**A survey of density of states near the Fermi level, c-axis product of resistivity and mean free path and Drude plasma energy in elemental crystals**

For 15 elemental crystals, the density of states near the Fermi level, c-axis product of resistivity and mean free path and Drude plasma energy were calculated with r2SCAN, using the unnamed plane-wave code. The results are collected in the table that follows.

| crystal | structure | DOS within 0.2 eV of the Fermi level (states/eV per atom) | c-axis product of resistivity and mean free path (×10⁻¹⁶ Ω m²) | Drude plasma energy (eV) |
|---|---|---|---|---|
| Pd | R-3m | 2.18 | 8.05 | 6.1 |
| Sc | R-3m | 1.92 | 7.00 | 3.4 |
| Pt | R-3m | 1.71 | 6.62 | 7.6 |
| Pt | P6_3/mmc | 1.65 | 9.50 | 7.1 |
| Rh | hcp | 1.61 | 2.70 | 8.4 |
| Lu | R-3m | 1.60 | 8.58 | 3.6 |
| Pt | hcp | 1.58 | 4.65 | 8.5 |
| Ir | hcp | 1.13 | 2.71 | 9.4 |
| Pt | I4/mmm | 1.09 | 3.43 | 10.2 |
| Sn | hcp | 0.50 | 6.80 | 10.4 |
| Cu | hcp | 0.31 | 6.74 | 8.9 |
| Cu | P6_3/mmc | 0.30 | 7.03 | 8.9 |
| Cu | R-3m | 0.29 | 7.10 | 8.9 |
| Au | P6_3/mmc | 0.28 | 9.01 | 9.0 |
| Ag | hcp | 0.27 | 8.93 | 9.3 |

- The spread in Drude plasma energy is bounded by Sc, at 3.4 eV, and Sn, at 10.4 eV.
- A higher density of states near the Fermi level usually goes along with a lower Drude plasma energy, although the pattern is not strict.
- The trend fails for Ir against Cu (P6_3/mmc): Ir leads in density of states near the Fermi level (1.13 states/eV per atom against 0.30 states/eV per atom), but its Drude plasma energy is higher (9.4 eV against 8.9 eV).
- Although their densities of states near the Fermi level are almost equal (1.61 states/eV per atom for Rh, 1.60 states/eV per atom for Lu), the two differ markedly in Drude plasma energy, at 8.4 eV and 3.6 eV.